The table lists 12 films with (11-20) faces with their electron affinity and band gap. We calculated these values with HSE06@PBE, using GPAW 26.7.0. The geometries come from an earlier relaxation with r2SCAN.

| crystal | crystal structure | film | electron affinity (eV) | band gap (eV) |
|---|---|---|---|---|
| AlInAs2(11-20) | R3m | 6.3 Å | 4.47 | 1.1 |
| MgPbSeS(11-20) | P-6m2 | 5.9 Å | 4.12 | 1.2 |
| GaInP2(11-20) | R3m | 10.0 Å | 3.94 | 1.7 |
| Cs2O(11-20) | R-3m | 10.3 Å | 1.25 | 2.1 |
| MgS2(11-20) | R-3m | 5.9 Å | 3.37 | 2.1 |
| MgZnTe2(11-20) | R3m | 6.6 Å | 3.27 | 2.7 |
| MgHgSe2(11-20) | R3m | 4.3 Å | 3.66 | 2.8 |
| CsLiS(11-20) | P6_3/mmc | 4.3 Å | 1.24 | 2.9 |
| MgCdS2(11-20) | P3m1 | 10.2 Å | 3.57 | 3.3 |
| KLuS2(11-20) | R-3m | 4.0 Å | 2.08 | 4.0 |
| Zn2BeSeS2(11-20) | P3m1 | 3.7 Å | 2.70 | 4.3 |
| KClO3(11-20) | R3m | 11.4 Å | 0.78 | 6.7 |

AlInAs2(11-20) has the largest electron affinity in the table, at 4.47 eV. KClO3(11-20) has the smallest, at 0.78 eV. A larger electron affinity usually goes with a smaller band gap in this set. MgCdS2(11-20) and Cs2O(11-20) run against this trend. MgCdS2(11-20) has the larger electron affinity (3.57 eV against 1.25 eV). Yet its band gap is larger (3.3 eV against 2.1 eV).